Densities of states near the Fermi level computed for a set of crystals that contain palladium

This table holds the densities of states near the Fermi level for 15 crystals that contain palladium. None of it is measured: the numbers were computed with LDA, using FLEUR. The crystal structures were relaxed beforehand with PBE, not with the method used for these values. Keep in mind that the mean atomic mass is fixed by the formula and is not an output of the calculations.

```
crystal,structure,DOS within 0.2 eV of the Fermi level (states/eV per atom),mean atomic mass (u)
Au2Pd,Cmcm,0.328,166.79
In3Pd2,P-3m1,0.328,111.46
Ni2PdPt,Pmmm,1.734,104.72
NiPdSn2,P2_1/m,0.356,100.63
LaPd2Ge2,I4/mmm,0.583,99.40
ZnPd3,P6_3/mmc,1.107,96.16
CoNiPd2,P4/mmm,1.591,82.62
Mn6PdIr,P-6m2,0.755,78.53
Co2PdRuGe2,P-6m2,0.997,78.44
Ni3Pd,I4/mmm,1.791,70.62
TiTaPd2Si4,Pm,0.353,69.25
Mn2CoPd,P4/mmm,0.660,68.81
Ni7Pd,Pmmm,1.783,64.66
CoPd2Si6,Immm,0.242,48.92
MgPdF4,Cmmm,0.879,34.45
```

Plotting the mean atomic mass against the density of states near the Fermi level for this set gives no clear pattern. Of all the entries, Ni3Pd has the highest density of states near the Fermi level, at 1.791 states/eV per atom, and CoPd2Si6 has the lowest, at 0.242 states/eV per atom.